I calculated the elastic constant C12, mean nearest-neighbour distance and density of 6 crystals that contain zinc with SevenNet-l3i5, using SevenNet, and put the results in the table below.

| crystal | C12 (GPa) | mean nearest-neighbour distance (Å) | density (g/cm³) |
|---|---|---|---|
| Mg3ZnSe4 (Pm-3m) | 47 | 2.739 | 4.6 |
| Mg3ZnSeS3 (Pm-3m) | 50 | 2.640 | 3.5 |
| ZnPbPF (P4/nmm) | 45 | 2.524 | 7.4 |
| Mg2Zn2SeS3 (P3m1) | 45 | 2.409 | 3.3 |
| Ca3ZnO4 (Pm-3m) | 71 | 2.365 | 3.9 |
| Zn3Si2GeP6 (P31m) | 46 | 2.277 | 3.5 |

As far as I can tell, the elastic constant C12 doesn't follow the density here, in either direction.